# Crystals of space group P6/mmm, calculated densities

For 9 crystals of space group P6/mmm, densities were calculated with PBE using the unnamed plane-wave code and are tabulated below. The formula alone gives the mean atomic mass. It is not a calculated result.

<table>
<tr><th>crystal</th><th>mean atomic mass (u)</th><th>density (g/cm³)</th></tr>
<tr><td>Ca2Ru2Bi3</td><td>129.9</td><td>4.35</td></tr>
<tr><td>Hf2SiBr</td><td>116.2</td><td>8.16</td></tr>
<tr><td>KHf2O2</td><td>85.6</td><td>4.62</td></tr>
<tr><td>GaAs4</td><td>73.9</td><td>4.36</td></tr>
<tr><td>ScNb2O3</td><td>46.5</td><td>6.17</td></tr>
<tr><td>B3As2</td><td>36.5</td><td>3.52</td></tr>
<tr><td>Li5Ru2</td><td>33.8</td><td>3.01</td></tr>
<tr><td>B6N</td><td>11.3</td><td>2.60</td></tr>
<tr><td>BeB</td><td>9.9</td><td>1.95</td></tr>
</table>

- In most cases a crystal with a higher mean atomic mass also has a higher density.
- The trend does not hold for Ca2Ru2Bi3 and ScNb2O3. Ca2Ru2Bi3 has the higher mean atomic mass, 129.9 u against 46.5 u, but its density is lower, 4.35 g/cm³ against 6.17 g/cm³.
- Despite heavier atoms, Ca2Ru2Bi3 is less dense than ScNb2O3. Each atom of Ca2Ru2Bi3 takes up 49.60 Å³, each of ScNb2O3 12.50 Å³, and this explains the difference.